Table of volume per atom and density for crystals of space group F-43m that contain hydrogen

Using VASP with PBE, I obtained volume per atom and density for 12 crystals of space group F-43m that contain hydrogen. These are listed in the table.

```
crystal	volume per atom (Å³)	density (g/cm³)
HfH5	5.6	9.02
NaOs2H6	9.3	8.09
Mo2H5	7.0	6.63
HfH8	5.3	6.45
SnH5	6.9	4.99
Na2HgH4	13.1	4.55
ZrH5	6.1	4.36
CuH5	4.8	3.97
RhH6	6.8	3.80
CdH6	7.9	3.57
ZrHCl4	20.1	3.23
TiH5	4.8	3.06
```

Within this set, the density does not follow the volume per atom in any recognizable manner. Mean atomic mass (u) divided by volume per atom (Å³), times 1.6605, gives the density in g/cm³. For the series TiH5 4.8 Å³, ZrH5 6.1 Å³, HfH5 5.6 Å³, in which one element moves down its group, I find that the volume per atom goes up at some steps and down at others.